The following table holds the mean nearest-neighbour distance and surface energy of 11 films that contain niobium. The values come from calculations in UPET with PET-OMat-S.

```
crystal,crystal structure,film,mean nearest-neighbour distance (Å),surface energy (J/m²)
Nb2W5(001),C2/m,10.5 Å,2.672,3.2
NbWMo(001),Cmcm,9.1 Å,2.706,2.8
NbNi3(100),I4/mmm,7.3 Å,2.507,2.5
TaNbAsP(100),Imm2,10.1 Å,2.509,2.3
Nb2PC(11-20),P6_3/mmc,4.9 Å,2.246,2.2
Nb2PtRu(110),P4/mmm,6.0 Å,2.701,2.2
NbNiSi(110),half-Heusler,6.0 Å,2.396,1.9
NbVN2(11-20),P3m1,7.7 Å,1.913,1.3
ZrNbCN(110),P4/mmm,4.6 Å,2.197,1.2
TaNbO5(010),Cm,9.6 Å,1.891,0.7
NbVO4(100),Imm2,4.0 Å,1.875,0.4
```

- The mean nearest-neighbour distance is largest for NbWMo(001), at 2.706 Å, and smallest for NbVO4(100), at 1.875 Å.
- The surface energy and the mean nearest-neighbour distance tend to rise together: where the surface energy is higher, the mean nearest-neighbour distance is mostly larger as well.
- NbNi3(100) and Nb2PtRu(110) depart from this tendency. The surface energy of NbNi3(100) is higher (2.5 J/m² against 2.2 J/m²), but its mean nearest-neighbour distance is smaller (2.507 Å against 2.701 Å).